**Calculated effective electron mass and formation energy of crystals of three elements**

The following 12 crystals of three elements were calculated with PBE+D3(BJ), using CP2K. For each crystal the table shows the effective electron mass and formation energy.

```
crystal            electron mass (mₑ)  formation energy (eV/atom)
GaAlSb2 (R3m)                   0.033                     −0.0979
AlGa2As3 (P6_3mc)               0.049                     −0.3403
ZnHgS2 (P6_3mc)                 0.066                     −0.5312
ZnCdSe2 (P3m1)                  0.073                     −0.5865
Ga3InP4 (R3m)                   0.099                     −0.3674
Al4Sb3As (Amm2)                 0.119                     −0.1604
Li3SI (R3)                      0.302                     −1.4261
Al4As3P (P-4m2)                 0.311                     −0.4762
Al4As3P (I-42m)                 0.313                     −0.4788
KBiO2 (R-3m)                    0.335                     −1.3740
CsSrCl3 (Cmcm)                  0.417                     −2.4422
KLi7O4 (P-43m)                  0.579                     −1.6459
```

Of all the crystals listed, KLi7O4 has the largest effective electron mass, at 0.579 mₑ. The smallest value belongs to GaAlSb2, at 0.033 mₑ. The formation energy and the effective electron mass tend to move in opposite directions here: a higher formation energy usually comes with a smaller effective electron mass. Compare Al4Sb3As with ZnHgS2. Although Al4Sb3As has the higher formation energy (−0.1604 eV/atom versus −0.5312 eV/atom), its effective electron mass of 0.119 mₑ is larger than the 0.066 mₑ of ZnHgS2. Another exception is found for Al4As3P (P-4m2) and ZnCdSe2. With −0.4762 eV/atom, Al4As3P (P-4m2) has a higher formation energy than ZnCdSe2 with −0.5865 eV/atom, while the effective electron mass of Al4As3P (P-4m2) (0.311 mₑ) is larger than that of ZnCdSe2 (0.073 mₑ). The 3 crystals that contain gallium have a mean effective electron mass of 0.060 mₑ, compared with 0.279 mₑ for the others.